**Computed change in volume per atom, distance to the site's neighbours and substitution energy in point defects in crystals that contain germanium**

This table gives calculated values of the change in volume per atom, distance to the site's neighbours and substitution energy for 9 point defects in crystals that contain germanium. The calculations used PBEsol as implemented in GPAW.

```
crystal   crystal structure                                                                defect  change in volume (%)  mean distance to neighbours (Å)  substitution energy (eV)
Si2GeC               Pmn2_1                                            Al-doped, cell of 32 atoms                  -2.1                             1.96                     -0.95
GeC3O8                   C2                                            Sb-doped, cell of 24 atoms                  20.5                             2.02                     -0.32
SiGe7                    R3                                            In-doped, cell of 32 atoms                   1.2                             2.67                     -0.07
Si15Ge                 Amm2                                             P-doped, cell of 32 atoms                  -0.8                             2.34                      0.12
GeSn                   P3m1                                             P-doped, cell of 24 atoms                   0.0                             2.63                      0.28
Ge3Sn                   R3m  Sb-doped, +0.5% biaxial strain in the (0001) plane, cell of 28 atoms                   1.1                             2.70                      0.52
GeSnTeSe                R3m                                             P-doped, cell of 28 atoms                  -3.2                             2.53                      0.69
Si8Ge3Sn               P3m1                                            Sb-doped, cell of 36 atoms                   1.8                             2.62                      0.78
MoGe2                I4/mmm     Pb-doped, +1% biaxial strain in the (001) plane, cell of 27 atoms                   2.7                             2.86                      4.74
```

Among these crystals, the distance to the site's neighbours is largest for Pb-doped MoGe2 and smallest for Al-doped Si2GeC, at 2.86 Å and 1.96 Å respectively. There is a tendency for a larger distance to the site's neighbours to go with a higher substitution energy. The trend does not hold everywhere. Compared with P-doped GeSnTeSe, In-doped SiGe7 has a larger distance to the site's neighbours (2.67 Å against 2.53 Å), but its substitution energy is lower (-0.07 eV against 0.69 eV). Each defect is neutral, and its energy is given for exchange of atoms with the pure elements.